Calculated net spin moments per atom of crystals of space group Pm-3m

The table lists the net spin moments per atom of 9 crystals of space group Pm-3m, calculated with LAK in VASP 6.6.1. These calculations start from structures relaxed with another method, PBE. Mean atomic masses are taken from the formulas, while all other values are calculated.

| crystal | mean atomic mass (u) | net moment per atom (μB) |
|---|---|---|
| Gd3AlC | 102.15 | 4.238 |
| Fe14CoPd | 59.20 | 2.509 |
| Fe4C | 47.08 | 2.157 |
| Fe3PdN | 57.59 | 1.790 |
| Mn3SnC | 59.11 | 1.760 |
| VCo3N | 48.35 | 1.248 |
| VNi3N | 48.21 | 0.501 |
| VAl3N | 29.18 | 0.203 |
| Zr3VN4 | 47.58 | 0.000 |

Most crystals with a higher mean atomic mass also show a larger net spin moment per atom, although the pattern is not strict. The tendency does not hold for VCo3N and Fe4C. With 48.35 u against 47.08 u, VCo3N leads in mean atomic mass, while its net spin moment per atom of 1.248 μB is smaller than the 2.157 μB of Fe4C. Of all entries, Gd3AlC has the largest net spin moment per atom, 4.238 μB, and Zr3VN4 the smallest, 0.000 μB.